This table brings together the densities of states near the Fermi level of 15 crystals that contain tantalum. The numbers come from calculations with LDA in FLEUR. Structural relaxation was done in a separate step with PBE, ahead of these calculations. The mean atomic mass listed for each crystal is fixed by its formula and is not an outcome of the calculations.

```
crystal	mean atomic mass (u)	DOS within 0.2 eV of the Fermi level (states/eV per atom)
Ta3Au (Pm-3n)	184.95	1.492
TaW6 (Fmmm)	183.43	0.402
TaCoPtRu (P4mm)	134.01	1.041
TaAg3 (Cu3Au type)	126.14	1.888
Ta2AlGa (Cmmm)	114.65	0.416
Ta2GaC (P6_3/mmc)	110.91	0.403
ScTaMo2 (P2/m)	104.45	0.982
Ta2Co3Mo3 (Amm2)	103.32	1.274
TaN (rock salt)	97.48	0.384
Ta2W2C3N (Fmm2)	97.45	0.383
TaMoN2 (P3m1)	76.23	0.329
Ta2CrN3 (Immm)	75.99	0.634
Hf2Ti2TaN5 (R3m)	70.37	0.361
TiTaPd2Si4 (Pm)	69.25	0.353
TaAl3 (I4/mmm)	65.47	0.166
```

There is a general tendency for a higher mean atomic mass to come with a higher density of states near the Fermi level, with some exceptions. An exception to this trend shows up with Ta2Co3Mo3 and TaW6. Although Ta2Co3Mo3 has the higher density of states near the Fermi level of the two (1.274 states/eV per atom against 0.402 states/eV per atom), its mean atomic mass is lower, at 103.32 u against 183.43 u. A nearly equal density of states near the Fermi level, 0.402 states/eV per atom for TaW6 and 0.403 states/eV per atom for Ta2GaC, does not mean a similar mean atomic mass: here it is 183.43 u against 110.91 u.